# Calculated surface energy and density of states near the Fermi level for films that contain oxygen

For 6 films that contain oxygen, the table gives the surface energy and density of states near the Fermi level as calculated with r2SCAN+D3(BJ)-ATM. The calculations were run in the unnamed plane-wave code.

```
crystal	crystal structure	film	surface energy (J/m²)	DOS within 0.2 eV of the Fermi level (states/eV per atom)
VO2(110)	P4_2/mnm	6.4 Å	0.464	0.16
Ba6NO3F2(010)	C2/m	5.9 Å	0.597	0.34
LaTiO3(100)	Pnma	11.2 Å	1.458	0.42
TiIrO4(100)	Cmmm	12.7 Å	1.652	0.44
Ti4O5(100)	I4/m	9.9 Å	1.705	0.29
IrO2(110)	Pa-3	8.6 Å	2.488	0.64
```

- The lowest density of states near the Fermi level belongs to VO2(110), at 0.16 states/eV per atom. The highest belongs to IrO2(110), at 0.64 states/eV per atom.
- There is a general tendency for the density of states near the Fermi level and the surface energy to rise together, though not in every case.
- This does not hold for LaTiO3(100) and Ti4O5(100). Although LaTiO3(100) has a higher density of states near the Fermi level, 0.42 states/eV per atom against 0.29 states/eV per atom, its surface energy of 1.458 J/m² is lower than the 1.705 J/m² of Ti4O5(100).